Computed gap between filled and empty levels and maximum atomic spin moment of point defects in crystals that contain fluorine

The values of gap between filled and empty levels and maximum atomic spin moment in the table come from LDA calculations in Quantum ESPRESSO on 10 point defects in crystals that contain fluorine.

| crystal | crystal structure | defect | gap between filled and empty levels (eV) | max. spin moment of an atom (μB) |
|---|---|---|---|---|
| RbMnF3 | cubic perovskite | Cr-doped, cell of 40 atoms | 0.00 | 4.02 |
| Cr2F5 | C2/c | Mo-doped, cell of 28 atoms | 0.20 | 2.87 |
| MgF2 | rutile | 25% O, −2.4% biaxial strain in the (001) plane | 0.00 | 0.76 |
| VF4 | – | Mo-doped, sheet, cell of 20 atoms | 0.00 | 0.74 |
| BaCaCl2F2 | P4mm | Se-doped, cell of 24 atoms | 0.32 | 0.44 |
| Sr2CaF6 | P-3m1 | Cu interstitial, cell of 37 atoms | 0.15 | 0.29 |
| MgZnF4 | Cmmm | Mg vacancy, cell of 23 atoms | 0.00 | 0.20 |
| CaF2 | fluorite | Ca vacancy, cell of 23 atoms | 0.00 | 0.18 |
| CaClF | P4/nmm | Cl vacancy, +0.75% biaxial strain in the (001) plane, cell of 23 atoms | 0.24 | 0.03 |
| SrF2 | fluorite | F vacancy, cell of 23 atoms | 0.15 | 0.02 |

In this table, the gap between filled and empty levels and the maximum atomic spin moment show no clear relation. The table places Cr-doped RbMnF3 at the top in maximum atomic spin moment, with 4.02 μB, and the F vacancy in SrF2 at the bottom, with 0.02 μB. The 4 crystals that contain calcium have a mean maximum atomic spin moment of 0.23 μB, the others one of 1.44 μB.